# Crystals that contain hafnium compared by formation energy, volume per atom and density

For 10 crystals that contain hafnium, the formation energy, volume per atom and density were calculated with PBE, using GPAW 26.7.0, and the results are collected in the following table. It should be kept in mind that the mean atomic mass is determined by the formula, not by the calculations.

| crystal | formation energy (eV/atom) | volume per atom (Å³) | mean atomic mass (u) | density (g/cm³) |
|---|---|---|---|---|
| HfTa3Si8 (Amm2) | -0.331 | 15.5 | 78.83 | 8.453 |
| HfTi2NbSi4 (Pmmm) | -0.450 | 15.8 | 59.93 | 6.299 |
| Sc3HfAl2Ga2 (C2/m) | -0.457 | 19.0 | 63.35 | 5.537 |
| HfCo2MoSi2 (Pmn2_1) | -0.683 | 13.5 | 74.75 | 9.173 |
| HfTaSi (Pnma) | -0.693 | 17.8 | 129.17 | 12.071 |
| ZrHf2NbN4 (P2/m) | -1.541 | 11.6 | 74.64 | 10.692 |
| Zr2HfN3 (P2_1/m) | -1.742 | 12.0 | 67.16 | 9.326 |
| HfNF (P-1) | -2.409 | 13.8 | 70.50 | 8.467 |
| ZrHf2MoO8 (Pmm2) | -2.942 | 11.0 | 56.01 | 8.483 |
| Hf3NbO8 (Cmmm) | -3.099 | 10.9 | 63.03 | 9.629 |

The volume per atom is largest for Sc3HfAl2Ga2, at 19.0 Å³, and smallest for Hf3NbO8, at 10.9 Å³. In general, the volume per atom increases with the formation energy, although the correspondence is not strict. HfTa3Si8 departs from this tendency. Its formation energy is higher than that of Sc3HfAl2Ga2 (-0.331 eV/atom against -0.457 eV/atom), yet its volume per atom is smaller (15.5 Å³ against 19.0 Å³).